### Calculated ionisation energy, band gap and electron affinity of single layers

Included here are 13 single layers, each with its ionisation energy, band gap and electron affinity. The calculations were carried out in ABINIT at the PBEsol level. The crystal structures had been relaxed beforehand with PBE, not with the method used for these calculations.

| crystal | ionisation energy (eV) | band gap (eV) | electron affinity (eV) |
|---|---|---|---|
| BN | 5.904 | 4.602 | 1.302 |
| AlN | 5.414 | 2.925 | 2.489 |
| GaN | 5.405 | 2.160 | 3.245 |
| CuI | 4.796 | 2.043 | 2.753 |
| PtS2 | 6.357 | 1.713 | 4.644 |
| InS | 6.359 | 1.588 | 4.771 |
| CuBr | 5.261 | 1.506 | 3.755 |
| WMoSe4 | 5.258 | 1.470 | 3.788 |
| CuCl | 5.651 | 1.465 | 4.186 |
| InSe | 5.963 | 1.337 | 4.627 |
| PtTe2 | 4.833 | 0.730 | 4.103 |
| Sb2Te3 | 4.952 | 0.692 | 4.259 |
| VTe2 | 5.154 | 0.197 | 4.957 |

Of the crystals listed, VTe2 has the smallest band gap (0.197 eV) and BN the largest (4.602 eV). On the whole, electron affinity and band gap move in opposite directions: where the electron affinity is larger, the band gap tends to be smaller. InS and PtTe2 go against this tendency. The electron affinity of InS is larger (4.771 eV compared with 4.103 eV), but its band gap, at 1.588 eV, is larger than the 0.730 eV of PtTe2. Splitting the table, the 3 crystals that contain nitrogen average 3.229 eV in band gap, and the remainder 1.274 eV.